# The bulk modulus, elastic constant C44 and Poisson's ratio of crystals that contain magnesium

Here we have 9 crystals that contain magnesium. For each one the table gives the bulk modulus, elastic constant C44 and Poisson's ratio. These are calculated values, from PET-MAD-S 1.6 runs in UPET 0.3.1.

\begin{tabular}{lrrr}
\hline
crystal & bulk modulus (GPa) & C44 (GPa) & Poisson's ratio \\
\hline
MgS (rock salt) & 82 & 57 & 0.224 \\
Mg6Te5Se (P-3m1) & 48 & 34 & 0.226 \\
MgSiO3 (R-3) & 201 & 107 & 0.228 \\
Mg3Sn (Cu3Au type) & 45 & 29 & 0.238 \\
MgGeO3 (R-3c) & 110 & 57 & 0.248 \\
MgSnPbSe3 (P3m1) & 53 & 37 & 0.284 \\
K6MgTe4 (P6\_3mc) & 16 & 8 & 0.310 \\
MgZrTlIr (F-43m) & 117 & 56 & 0.374 \\
MgAuAs (P6\_3mc) & 77 & 27 & 0.408 \\
\hline
\end{tabular}

The elastic constant C44 and the bulk modulus tend to rise together in this table. A crystal with a higher elastic constant C44 will most often have a higher bulk modulus. A few may break the pattern. The trend does not hold for every pair. Compare Mg6Te5Se with MgAuAs. The elastic constant C44 of Mg6Te5Se is 34 GPa, that of MgAuAs is 27 GPa. But the bulk modulus of Mg6Te5Se is lower, at 48 GPa against 77 GPa.